We report the calculated net spin moment per atom and work function of 15 films that contain nickel. All values come from PBE runs in SIESTA 5.4.2. The structures used here were obtained from an earlier relaxation with PBEsol.

```
crystal          crystal structure                    film  net moment per atom (μB)  work function (eV)
MgNiO2(11-20)                 R-3m                   6.0 Å                      0.45                3.77
Co2Ni3Pd(100)                    –  8 Å, Co at the surface                      1.02                3.92
CoNiCu(100)                   I4mm                   4.9 Å                      0.79                4.12
Ni5Pd(100)                    C2/m                  15.1 Å                      0.63                4.12
Ni2Cu(100)                  I4/mmm                   6.2 Å                      0.39                4.14
MnNi2Sn(110)               Heusler                   8.4 Å                      1.09                4.16
InNi3Pd(100)                     –  7 Å, In at the surface                      0.36                4.21
Co2Ni2Pt(11-20)                R3m                   7.7 Å                      1.07                4.24
Fe2NiSi(110)                 F-43m                   3.9 Å                      1.27                4.59
Fe2Ni(10-11)             CdI2 type                   9.9 Å                      2.01                4.65
MnNi3(111)              Cu3Au type                   6.1 Å                      1.32                4.69
Ni2Ag2Au(100)                    –  8 Å, Au at the surface                      0.15                4.70
FeNi(101)                   P4/mmm                  12.1 Å                      1.66                4.75
CoNiRu2(110)                  Pmmm                   8.4 Å                      0.37                4.94
Ni6AuPd(110)                     –  8 Å, Au at the surface                      0.54                5.11
```

The data give no clear link between the work function and the net spin moment per atom. Although Ni2Ag2Au(100) and FeNi(101) share almost the same work function (4.70 eV, 4.75 eV), their net spin moments per atom differ clearly, at 0.15 μB and 1.66 μB. The mean net spin moment per atom is 1.65 μB among the 3 crystals that contain iron and 0.68 μB among the others.